## Calculated volume per atom, minimum direct gap and density of crystals of space group Pm

We calculated the volume per atom, minimum direct gap and density of 11 crystals of space group Pm with PBE+D3(BJ). The calculations were run in VASP. The results are in the table. The mean atomic mass is not a calculated result. It follows from the formula.

| crystal | volume per atom (Å³) | minimum direct gap (eV) | mean atomic mass (u) | density (g/cm³) |
|---|---|---|---|---|
| Li2H2SO | 10.5 | 3.5 | 11 | 1.694 |
| CrMoO6 | 14.8 | 2.3 | 30 | 3.420 |
| ZrTiS6 | 19.1 | 0.6 | 41 | 3.611 |
| Ti2AsPCl2 | 19.9 | 0.7 | 45 | 3.797 |
| NbAlBr2N2 | 17.3 | 2.0 | 51 | 4.931 |
| GaAl3As4 | 22.8 | 1.2 | 56 | 4.098 |
| NaSbBr2Cl2 | 29.5 | 2.2 | 63 | 3.527 |
| MoSeS | 18.4 | 1.3 | 69 | 6.214 |
| Zr3HfSe6S2 | 23.7 | 0.3 | 83 | 5.773 |
| Mo4Te2Se5S | 20.4 | 1.0 | 89 | 7.213 |
| Bi2Sb2Te2Se3S | 28.7 | 0.6 | 119 | 6.848 |

In most cases, a higher mean atomic mass goes with a larger volume per atom. There may be exceptions. Mo4Te2Se5S and NaSbBr2Cl2 go against this trend. The mean atomic mass of Mo4Te2Se5S is higher (89 u against 63 u). But its volume per atom is smaller (20.4 Å³ against 29.5 Å³).